## Crystals of space group P4mm that contain oxygen: band gap, lattice parameter c and mean nearest-neighbour distance

All values below are calculated results, not measurements: band gap, lattice parameter c and mean nearest-neighbour distance of 12 crystals of space group P4mm that contain oxygen, obtained with HSE06 using VASP.

| crystal | band gap (eV) | c (Å) | mean nearest-neighbour distance (Å) |
|---|---|---|---|
| AgNbO3 | 2.83 | 4.06 | 2.0569 |
| BaNbNO2 | 2.86 | 4.50 | 2.0894 |
| KNbO3 | 2.95 | 4.13 | 2.0789 |
| CsNbO3 | 3.06 | 6.22 | 2.1077 |
| RbNbO3 | 3.10 | 5.72 | 2.0816 |
| SrNbNO2 | 3.14 | 4.57 | 2.0404 |
| PbTiO3 | 3.20 | 4.65 | 1.9704 |
| BaTiO3 | 3.35 | 4.11 | 2.0735 |
| LiNbO3 | 3.49 | 4.12 | 1.9100 |
| Ba2ZrTiO6 | 3.98 | 4.19 | 2.1349 |
| Ba2HfTiO6 | 4.07 | 4.16 | 2.1332 |
| Ba2TiSnO6 | 4.18 | 4.14 | 2.1296 |

In this set, lattice parameter c does not follow mean nearest-neighbour distance in any clear way. The substitution series KNbO3 4.13 Å, RbNbO3 5.72 Å, CsNbO3 6.22 Å shows lattice parameter c rising with every step down the group. The lattice parameter c of CsNbO3 is the largest in the set (6.22 Å), and that of AgNbO3 is the smallest (4.06 Å).